Computed maximum gap near the Fermi level, distance to the site's neighbours and change in volume per atom for a set of iodine-doped crystals that contain selenium

This table gives maximum gap near the Fermi level, distance to the site's neighbours and change in volume per atom for 9 iodine-doped crystals that contain selenium. The values are not measured. They were calculated with r2SCAN+rVV10, using the unnamed plane-wave code.

| crystal | crystal structure | defect | max. gap near the Fermi level (eV) | mean distance to neighbours (Å) | change in volume (%) |
|---|---|---|---|---|---|
| MgCdSe2 | P3m1 | I-doped, cell of 36 atoms | 1.9 | 2.991 | 2.72 |
| Mo3TeSeS4 | Cm | I-doped, cell of 45 atoms | 0.9 | 2.729 | 2.59 |
| HfCu2Se3 | C2/m | I-doped, cell of 24 atoms | 0.8 | 2.937 | 3.06 |
| W2TeSe3 | P3m1 | I-doped, cell of 24 atoms | 0.7 | 2.770 | -0.40 |
| CuBSe2 | I-42d | I-doped, cell of 32 atoms | 0.7 | 2.454 | 2.29 |
| Pb3SeS2 | I4/mmm | I-doped, cell of 30 atoms | 0.7 | 3.256 | 2.09 |
| Ge4TeSe2S | Pm | I-doped, cell of 32 atoms | 0.5 | 3.013 | -0.81 |
| Ge4TeSeS2 | Pm | I-doped, cell of 32 atoms | 0.5 | 2.996 | -0.74 |
| Ge4SnTe4Se | R3m | I-doped, cell of 30 atoms | 0.5 | 3.075 | -0.08 |

As a rule of thumb for this table, the larger the maximum gap near the Fermi level, the larger the change in volume per atom. Not every pair of crystals follows it. Compare I-doped MgCdSe2 and I-doped HfCu2Se3. I-doped MgCdSe2 has the larger maximum gap near the Fermi level, 1.9 eV against 0.8 eV. Its change in volume per atom, however, is smaller: 2.72 % against 3.06 %. Among these crystals, the change in volume per atom ranges from -0.81 % for I-doped Ge4TeSe2S to 3.06 % for I-doped HfCu2Se3.